The net spin moment per atom and volume per atom shown here for 9 crystals of four elements come from PBEsol calculations run in VASP.

```
crystal,net moment per atom (μB),volume per atom (Å³)
Al3CoNiCu (Pm),0.1,12.0
LuFe2B2C (I4/mmm),0.5,10.5
La2VZnO6 (P4/mmm),0.1,11.7
Al6CoNi4Pt (P4/mmm),0.0,12.1
FeCoBi2O6 (R3),0.5,11.4
Mn2FeNi4Pd (P-4m2),1.5,11.6
CaHfFe2O6 (R32),0.6,10.2
TiNbV2O8 (P2/m),0.2,10.4
Ca2MgOsO6 (Fm-3m),0.1,11.6
```

With 12.1 Å³, Al6CoNi4Pt has the largest volume per atom listed, while CaHfFe2O6 has the smallest at 10.2 Å³. Net spin moment per atom and volume per atom tend to move in opposite directions here: a larger volume per atom mostly comes with a smaller net spin moment per atom.

Compared with TiNbV2O8, Mn2FeNi4Pd has the larger volume per atom (11.6 Å³ against 10.4 Å³), yet its net spin moment per atom, at 1.5 μB against 0.2 μB, is larger. A mean volume per atom of 11.9 Å³ is found for the 3 crystals that contain nickel, against 11.0 Å³ for the others. It remains open from these calculations whether each crystal can be made. Several of them exist only on paper.